Included here are 9 crystals that contain sulfur, each with its effective electron mass and elastic constant C33. The calculations were carried out in VASP at the PBEsol level.

| crystal | electron mass (mₑ) | C33 (GPa) |
|---|---|---|
| Zn3TeS2 (I-4m2) | 0.131 | 88.17 |
| Au3AsS3 (R3c) | 0.300 | 51.07 |
| Mg2Cd3TeS4 (I-4m2) | 0.152 | 59.15 |
| Cs2CdS2O6 (R-3m) | 0.574 | 31.07 |
| CdPbS2 (R-3m) | 0.227 | 100.83 |
| LiAlS2 (P3m1) | 0.263 | 58.01 |
| LiCSN (R3m) | 1.255 | 61.13 |
| Ag3SBr (R3) | 0.207 | 69.08 |
| GaInS3 (R3c) | 0.069 | 124.16 |

- In most cases, the entries with a higher elastic constant C33 are those with a smaller effective electron mass.
- The trend does not hold for CdPbS2 and Mg2Cd3TeS4. Although CdPbS2 has the higher elastic constant C33 of the two (100.83 GPa versus 59.15 GPa), its effective electron mass of 0.227 mₑ is larger than that of Mg2Cd3TeS4 (0.152 mₑ).
- The same holds for LiCSN compared with Au3AsS3: although the elastic constant C33 of LiCSN (61.13 GPa) is higher than that of Au3AsS3 (51.07 GPa), the effective electron mass of LiCSN is larger, at 1.255 mₑ against 0.300 mₑ.
- The values of effective electron mass span from 0.069 mₑ (GaInS3) up to 1.255 mₑ (LiCSN).